**Calculated minimum direct gaps for crystals of space group P-4m2**

Here we have 7 crystals of space group P-4m2, and the table gives their minimum direct gaps as we calculate them with TPSS in VASP. The geometry comes from another method: we relax each crystal structure with r2SCAN before computing anything else. Unlike the other columns, the mean atomic mass follows from the formula rather than from the calculations.

| crystal | mean atomic mass (u) | minimum direct gap (eV) |
|---|---|---|
| Si7Sn | 39 | 0.402 |
| TiSnS4 | 49 | 0.457 |
| ZrSnS4 | 56 | 1.051 |
| Hf3TiO8 | 59 | 2.439 |
| YTaO4 | 56 | 2.901 |
| Hf4SiGeSn2O16 | 55 | 3.493 |
| ZrHf3O8 | 63 | 4.550 |

When the minimum direct gap goes up, the mean atomic mass mostly goes up with it. Compare Hf4SiGeSn2O16 with Hf3TiO8. With 3.493 eV against 2.439 eV, Hf4SiGeSn2O16 has the larger minimum direct gap, yet its mean atomic mass of 55 u comes out lower than the 59 u we find for Hf3TiO8. If we scan the minimum direct gap column, ZrHf3O8 comes out on top and Si7Sn ends up at the bottom.